The table below lists the formation energy and minimum direct gap of 8 crystals that contain barium, as calculated with PBE in Quantum ESPRESSO.

```
crystal     structure  formation energy (eV/atom)  minimum direct gap (eV)
Ba2ScTaS6         R-3                      −1.713                    0.802
BaSrSb4O12       P2/m                      −1.806                    2.894
BaHfS3       P6_3/mmc                      −1.815                    0.205
Ba2SeI2          Ibam                      −1.905                    2.669
Ba4NbInO8        C2/m                      −2.593                    2.939
Ba2TiSi2O8       P4bm                      −3.028                    3.920
Ba2HfO4        I4/mmm                      −3.125                    3.711
Ba2SrZr3O9       Pmm2                      −3.245                    3.456
```

Of the crystals in the table, Ba2ScTaS6 has the highest formation energy, at −1.713 eV/atom, and Ba2SrZr3O9 has the lowest, at −3.245 eV/atom. As a rule, though not without exceptions, the crystals with the higher formation energy are those with the smaller minimum direct gap. One exception is Ba2TiSi2O8, compared with Ba2SrZr3O9. Although the formation energy of Ba2TiSi2O8 is higher (−3.028 eV/atom against −3.245 eV/atom), its minimum direct gap (3.920 eV) is larger than that of Ba2SrZr3O9 (3.456 eV). Despite closely similar values of formation energy (−1.806 eV/atom for BaSrSb4O12, −1.815 eV/atom for BaHfS3), the minimum direct gap is 2.894 eV for BaSrSb4O12 and 0.205 eV for BaHfS3. Calculations of this kind do not establish whether all of these crystals can be made, and some of them exist only on paper.